### Band gaps across crystals that contain selenium, computed values

This report covers 6 crystals that contain selenium. Their band gaps were obtained from GAM calculations carried out with VASP 6.6.1. The crystal structures were relaxed beforehand with HSE06+D3, a different method from the one used for these values. We list the mean atomic mass as well, but it is fixed by the formula and not computed in these runs.

| crystal | structure | band gap (eV) | mean atomic mass (u) |
|---|---|---|---|
| H2SeC10O2F4 | P-1 | 2.7 | 16.27 |
| Bi6Te3SeS5 | Cm | 1.4 | 125.06 |
| Bi6Te3Se2S4 | Cm | 1.3 | 128.19 |
| Bi6Te3Se4S2 | Cm | 1.1 | 134.45 |
| Bi2TeSe2 | R-3m | 0.9 | 140.70 |
| Bi4As2Se3 | P-3m1 | 0.5 | 135.85 |

If you compare two crystals from the table, the one with the larger band gap usually has the lower mean atomic mass. The tendency does not hold for Bi2TeSe2 and Bi4As2Se3. The band gap of Bi2TeSe2 is larger, 0.9 eV compared with 0.5 eV, but its mean atomic mass, 140.70 u, is higher than that of Bi4As2Se3, 135.85 u. H2SeC10O2F4 has the largest band gap in the table, at 2.7 eV, and Bi4As2Se3 has the smallest band gap, at 0.5 eV.